Here we look at 6 crystals that contain selenium. Their band gaps were calculated with GAM, using VASP 6.6.1, and are given in the table. Before these calculations, the crystal structures had been relaxed with r2SCAN+rVV10. The mean atomic mass in the table is not a calculated result, since it follows directly from the formula.

\begin{tabular}{lrrr}
\hline
crystal & structure & band gap (eV) & mean atomic mass (u) \\
\hline
SnSe & Pnma & 0.69 & 98.84 \\
WMo2Te2Se2S2 & P3m1 & 0.00 & 94.78 \\
Sn2SeS & Pmc2\_1 & 0.62 & 87.11 \\
Ge2SeS & Pmc2\_1 & 1.15 & 64.07 \\
Se2C & P4\_2/mnm & 1.78 & 56.65 \\
Se2C & Pbcn & 1.95 & 56.65 \\
\hline
\end{tabular}

In general, the band gap goes down as the mean atomic mass goes up, although not in every case. One case that goes against this is SnSe compared with WMo2Te2Se2S2. With a mean atomic mass of 98.84 u against 94.78 u, SnSe has the higher mean atomic mass, but its band gap of 0.69 eV is larger than the 0.00 eV of WMo2Te2Se2S2. The 3 crystals that contain sulfur have a mean band gap of 0.59 eV, compared with 1.47 eV for the others.